Set out below are the maximum zone-centre phonon frequency without LO shift and volume per atom of 10 crystals of space group Immm. Every value was calculated with MACE, using MACE-MPA-0.

```
crystal   max. phonon at Γ, no LO shift (cm⁻¹)  volume per atom (Å³)
BiSbTe3                                    130                 33.43
BiSbSe3                                    160                 27.67
In3Ni                                      193                 21.74
ZrHf3Se8                                   209                 26.65
Ni3Pd2                                     226                 12.86
NiIr2Si6                                   354                 14.91
Cr2MoN3                                    431                  9.13
Zr2TiO6                                    632                 10.78
TaAl2N3O                                   955                 12.35
Mg3RuC4                                   1040                 11.27
```

The maximum zone-centre phonon frequency without LO shift is highest for Mg3RuC4, with 1040 cm⁻¹, and lowest for BiSbTe3, with 130 cm⁻¹. A higher maximum zone-centre phonon frequency without LO shift tends to go with a smaller volume per atom in this table. The tendency does not hold for TaAl2N3O and Cr2MoN3. Although the maximum zone-centre phonon frequency without LO shift of TaAl2N3O is higher (955 cm⁻¹ as against 431 cm⁻¹), its volume per atom of 12.35 Å³ is larger than the 9.13 Å³ of Cr2MoN3.